Degree of spin polarisation near the Fermi level, maximum atomic spin moment, formation energy and density of states near the Fermi level of crystals of three elements

Listed here are 14 crystals of three elements with their degree of spin polarisation near the Fermi level, maximum atomic spin moment, formation energy and density of states near the Fermi level, calculated at the PBE level using VASP 6.6.1.

| crystal | structure | degree of spin polarisation (%) | max. spin moment of an atom (μB) | formation energy (eV/atom) | DOS within 0.2 eV of the Fermi level (states/eV per atom) |
|---|---|---|---|---|---|
| GdGa2Fe | Cmmm | 27.16 | 6.77 | -0.4062 | 0.808 |
| Zr2VN3 | I4/mmm | 32.91 | 1.47 | -1.4435 | 0.511 |
| VCrS4 | Cmmm | 67.65 | 2.33 | -0.5898 | 0.598 |
| Mn5Co3Pt2 | P4/mmm | 52.59 | 3.74 | -0.1414 | 0.854 |
| VNiSi | half-Heusler | 83.11 | 0.81 | -0.3251 | 1.327 |
| Mn3Zn2In | P4/mmm | 47.11 | 3.10 | 0.1211 | 0.714 |
| FeSiGe | Ima2 | 26.21 | 1.13 | -0.1444 | 0.452 |
| VSnH3 | Cmcm | 40.49 | 1.39 | 0.2579 | 0.364 |
| FeCoNi2 | Cmmm | 61.43 | 2.70 | -0.0433 | 0.797 |
| MnFe2Pt | Pmm2 | 19.02 | 3.38 | -0.0542 | 0.809 |
| Co2RhRu | C2/m | 13.78 | 1.38 | 0.1444 | 1.527 |
| Co3Ag3Sn2 | Pmm2 | 65.03 | 1.55 | 0.2302 | 1.051 |
| Rb2IrF6 | P-3m1 | 99.51 | 0.70 | -2.1891 | 0.806 |
| ZnFe2B2 | Cmmm | 26.56 | 1.12 | -0.2470 | 0.386 |

In this table, the formation energy and the maximum atomic spin moment show no clear relation to each other. The maximum atomic spin moment is largest for GdGa2Fe and smallest for Rb2IrF6, with values of 6.77 μB and 0.70 μB. Of the crystals in the table, 3 contain manganese. Their mean maximum atomic spin moment is 3.41 μB, compared with 1.94 μB for the remaining ones.